Using SevenNet with SevenNet-0, we calculated the mean nearest-neighbour distance and surface energy of 12 films that contain silicon, and the results are collected in the table.

| crystal | crystal structure | film | mean nearest-neighbour distance (Å) | surface energy (J/m²) |
|---|---|---|---|---|
| SiGeO4(010) | P2_1/c | 6.6 Å | 1.78 | 0.847 |
| CoSi2(111) | fluorite | 15.3 Å | 2.30 | 0.859 |
| NiSi(001) | P2_13 | 6.7 Å | 2.31 | 0.695 |
| CoCuSiGe(010) | Pmn2_1 | 16.9 Å | 2.35 | 1.192 |
| HfNi2Si2(100) | I4/mmm | 3.8 Å | 2.37 | 1.866 |
| TiNiSi(001) | Pnma | 7.0 Å | 2.39 | 2.086 |
| Pd2Si(10-10) | P-62m | 5.6 Å | 2.41 | 1.181 |
| Pd2SiGe(010) | Pmc2_1 | 12.3 Å | 2.45 | 1.178 |
| TiSi2(001) | Cmcm | 5.4 Å | 2.47 | 1.519 |
| WMo2Si6(001) | C222 | 13.2 Å | 2.53 | 0.943 |
| WMoSi4(100) | C2/m | 3.9 Å | 2.60 | 1.545 |
| SrSi2(110) | I4_1/amd | 4.7 Å | 2.62 | 0.525 |

In this set, knowing the mean nearest-neighbour distance of a crystal says little about its surface energy. Similar mean nearest-neighbour distance need not mean similar surface energy: WMoSi4(100) (2.60 Å, 1.545 J/m²) and SrSi2(110) (2.62 Å, 0.525 J/m²) show this.